**Table of c-axis Drude plasma energy, basal-plane product of resistivity and mean free path, bulk modulus and lattice parameter a for crystals of space group P-6m2 that contain antimony**

The table holds 8 crystals of space group P-6m2 that contain antimony with their c-axis Drude plasma energy, basal-plane product of resistivity and mean free path, bulk modulus and lattice parameter a, all calculated with PBEsol using the unnamed code.

```
crystal  c-axis Drude plasma energy (eV)  basal-plane product of resistivity and mean free path (×10⁻¹⁶ Ω m²)  bulk modulus (GPa)  a (Å)
Mo2SbAs                              5.1                                                                13.16               177.8   3.39
Mo2SbP                               5.7                                                                12.86               192.4   3.31
InAu2Sb                              5.7                                                                11.62                95.5   4.32
InAg2Sb                              5.6                                                                11.21                76.2   4.32
InCu2Sb                              6.0                                                                 9.92                93.0   4.11
Cu2SnSb                              6.5                                                                 9.17                94.0   4.14
Cu2AgSb                              7.7                                                                 8.21               101.2   4.06
InPd2Sb                              4.6                                                                 8.18               120.3   4.07
```

On the whole the lattice parameter a falls as the bulk modulus rises, with some exceptions. I note InAu2Sb as an exception. Against InCu2Sb, it has the higher bulk modulus (95.5 GPa against 93.0 GPa), while its lattice parameter a is larger (4.32 Å against 4.11 Å). The bulk modulus runs from 76.2 GPa for InAg2Sb up to 192.4 GPa for Mo2SbP.